The substitution energy, distance to the site's neighbours and maximum atomic spin moment of 7 arsenic-doped crystals that contain silicon are shown below. They were computed with the unnamed code at the PBEsol level.

| crystal | crystal structure | defect | substitution energy (eV) | mean distance to neighbours (Å) | max. spin moment of an atom (μB) |
|---|---|---|---|---|---|
| ZrSiO4 | I4_1/amd | As-doped, cell of 48 atoms | 9.07 | 2.134 | 0.3 |
| MgSiO3 | Pnma | As-doped, cell of 40 atoms | 10.70 | 2.297 | 0.3 |
| In2Si2O7 | Fd-3m | As-doped, cell of 44 atoms | 8.73 | 2.341 | 0.2 |
| CoPdSi | P-62m | As-doped, cell of 27 atoms | 0.79 | 2.390 | 0.6 |
| MnCo2Si | Heusler | As-doped, cell of 32 atoms | 1.34 | 2.428 | 3.0 |
| SmMn2Si2 | I4/mmm | As-doped, cell of 25 atoms | −0.54 | 2.434 | 5.4 |
| Co3RuSi4 | R3 | As-doped, cell of 32 atoms | 1.23 | 2.616 | 0.2 |

Most crystals with a higher substitution energy show a smaller distance to the site's neighbours. Compare As-doped MgSiO3 and As-doped ZrSiO4. The substitution energy is 10.70 eV for As-doped MgSiO3 and 9.07 eV for As-doped ZrSiO4. The distance to the site's neighbours is 2.297 Å for As-doped MgSiO3 and 2.134 Å for As-doped ZrSiO4. So As-doped MgSiO3 has the higher substitution energy but the larger distance to the site's neighbours. The smallest distance to the site's neighbours is found for As-doped ZrSiO4, with 2.134 Å. The largest is found for As-doped Co3RuSi4, with 2.616 Å.

The defects are neutral. Their energies are for atoms exchanged with the pure elements.